The table we put together listed the surface energy, band gap, ionisation energy and mean nearest-neighbour distance of 6 films that contain zinc, all calculated with vdW-DF-cx in SIESTA 5.4.2.

| crystal | crystal structure | film | surface energy (J/m²) | band gap (eV) | ionisation energy (eV) | mean nearest-neighbour distance (Å) |
|---|---|---|---|---|---|---|
| Sr2ZnCu2S2O2(100) | I4/mmm | 7.9 Å | 1.145 | 1.05 | 3.959 | 2.250 |
| ZnO(001) | rock salt | 19.2 Å | 1.192 | 1.00 | 4.899 | 2.132 |
| ZnSnP2(110) | I-42d | 4.0 Å | 0.795 | 1.12 | 5.296 | 2.401 |
| InGaZnO4(11-20) | R3m | 6.6 Å | 1.317 | 1.56 | 6.364 | 1.958 |
| ZnWO4(010) | P2/c | 5.8 Å | 0.644 | 3.44 | 7.392 | 1.860 |
| CaZnF4(010) | Cmmm | 7.1 Å | 0.615 | 5.21 | 8.199 | 2.075 |

- We saw surface energy run against band gap in the main, so that a larger band gap usually went with a lower surface energy.
- InGaZnO4(11-20) and Sr2ZnCu2S2O2(100) were among the cases that broke the trend. With 1.56 eV, InGaZnO4(11-20) had a band gap that was larger than the 1.05 eV of Sr2ZnCu2S2O2(100), and still its surface energy of 1.317 J/m² was higher than the 1.145 J/m² of Sr2ZnCu2S2O2(100).
- The highest surface energy in the table belonged to InGaZnO4(11-20) (1.317 J/m²), and the lowest surface energy belonged to CaZnF4(010) (0.615 J/m²).